For 11 crystals that contain molybdenum, the elastic constant C13, maximum zone-centre phonon frequency without LO shift and density were calculated with PET-OMAD-S, using UPET, and are given in the following table. Mean atomic masses are included for reference. They are fixed by the formula and are not calculated quantities.

| crystal | C13 (GPa) | max. phonon at Γ, no LO shift (cm⁻¹) | mean atomic mass (u) | density (g/cm³) |
|---|---|---|---|---|
| TiMoN2 (R-3m) | 250 | 585.14 | 42.96 | 7.46 |
| Ti3Mo3P4C2 (P-3m1) | 161 | 567.04 | 48.28 | 6.19 |
| ZrNb2MoN4 (P-3m1) | 189 | 564.25 | 53.63 | 8.27 |
| MoSiAs (P4/nmm) | 120 | 445.11 | 66.32 | 7.30 |
| Hf2TiMoN4 (R3m) | 199 | 580.98 | 69.60 | 11.01 |
| TaMoN2 (P-6m2) | 210 | 574.73 | 76.23 | 12.33 |
| Ta3MoS6 (R3) | 117 | 455.03 | 83.12 | 8.12 |
| TaWMoN3 (P3m1) | 238 | 541.46 | 83.79 | 13.61 |
| W5MoN6 (P3m1) | 249 | 776.85 | 91.60 | 13.22 |
| TiTaMo2 (P4/mmm) | 146 | 278.76 | 105.18 | 11.03 |
| Pt5Mo (P-62m) | 199 | 192.12 | 178.56 | 19.88 |

Crystals with a higher elastic constant C13 tend to have a higher maximum zone-centre phonon frequency without LO shift as well. The tendency does not hold for Pt5Mo and Ta3MoS6. With an elastic constant C13 of 199 GPa, Pt5Mo exceeds Ta3MoS6 (117 GPa), but the maximum zone-centre phonon frequency without LO shift of Pt5Mo, 192.12 cm⁻¹, is lower than that of Ta3MoS6, 455.03 cm⁻¹. The tendency is also violated by TaWMoN3 relative to Hf2TiMoN4. With 238 GPa, the elastic constant C13 of TaWMoN3 is higher than the 199 GPa of Hf2TiMoN4, whereas the maximum zone-centre phonon frequency without LO shift of TaWMoN3 is lower, at 541.46 cm⁻¹ against 580.98 cm⁻¹. Of the crystals listed, 6 contain nitrogen. Their mean maximum zone-centre phonon frequency without LO shift is 603.90 cm⁻¹, while that of the others is 387.61 cm⁻¹. With respect to the maximum zone-centre phonon frequency without LO shift, the extremes are W5MoN6 at 776.85 cm⁻¹ and Pt5Mo at 192.12 cm⁻¹.